We calculated the effective electron mass and band gap of 12 crystals that contain indium at the PBEsol level with VASP 6.6.1. The values are listed in the table below.

```json
[
  {"crystal": "GaIn4P5", "structure": "Imm2", "electron mass (mₑ)": 0.06, "band gap (eV)": 0.7},
  {"crystal": "RbInBrCl", "structure": "P4mm", "electron mass (mₑ)": 0.32, "band gap (eV)": 2.4},
  {"crystal": "YSc3In4N8", "structure": "P3m1", "electron mass (mₑ)": 0.19, "band gap (eV)": 1.0},
  {"crystal": "YIn2N3", "structure": "Immm", "electron mass (mₑ)": 0.09, "band gap (eV)": 0.5},
  {"crystal": "Ga4InBN6", "structure": "Cm", "electron mass (mₑ)": 0.19, "band gap (eV)": 1.4},
  {"crystal": "ScInN2", "structure": "Pmmn", "electron mass (mₑ)": 0.81, "band gap (eV)": 1.7},
  {"crystal": "Sc2InN3", "structure": "Cmcm", "electron mass (mₑ)": 0.53, "band gap (eV)": 1.3},
  {"crystal": "ScInN2", "structure": "P4/nmm", "electron mass (mₑ)": 0.29, "band gap (eV)": 0.4},
  {"crystal": "Sc3In2N5", "structure": "R3m", "electron mass (mₑ)": 0.23, "band gap (eV)": 1.1},
  {"crystal": "LuGa2InO6", "structure": "R3", "electron mass (mₑ)": 0.26, "band gap (eV)": 2.5},
  {"crystal": "MgTiAlInN4", "structure": "P3m1", "electron mass (mₑ)": 0.79, "band gap (eV)": 0.4},
  {"crystal": "In2Pb2O5", "structure": "Ima2", "electron mass (mₑ)": 0.41, "band gap (eV)": 1.1}
]
```

The effective electron mass and the band gap do not appear to be correlated in any obvious way for these crystals.

As is usual for PBEsol, the calculated band gaps are expected to be smaller than those obtained from measurement.